For 16 crystals of two elements, we calculated the band gaps with LDA, using VASP. The results are given below. The geometries entering these calculations had been relaxed with HSE06. The column of mean atomic mass is determined by the formula, not by the calculations.

```
crystal,mean atomic mass (u),band gap (eV)
CdSe (P6_222),95.7,0.00
MgTe (NiAs type),76.0,0.74
ZnSe (P6_222),72.2,0.41
In2S3 (R-3c),65.2,0.28
TeO2 (P4_12_12),53.2,2.95
SnO2 (C2/m),50.2,1.16
ZnS (P6_3mc),48.7,1.85
SrS3 (Aea2),46.0,0.94
ZrO2 (P2_1/c),41.1,3.62
Ga2O3 (Pbcn),37.5,2.56
TiO2 (P6_3/mmc),26.6,3.28
TiO2 (Pnma),26.6,2.45
CaO2 (C2/c),24.0,3.10
MgF2 (rutile),20.8,6.72
Si3N4 (P6_3/m),20.0,4.17
SiO2 (P6_3/mmc),20.0,5.31
```

Values of the band gap lie between 0.00 eV, for CdSe, and 6.72 eV, for MgF2. Where the band gap is larger, the mean atomic mass is usually lower. TeO2 departs from this trend. Its band gap is larger than that of SrS3 (2.95 eV against 0.94 eV), yet its mean atomic mass is higher (53.2 u against 46.0 u).

LDA usually gives band gaps smaller than measured values.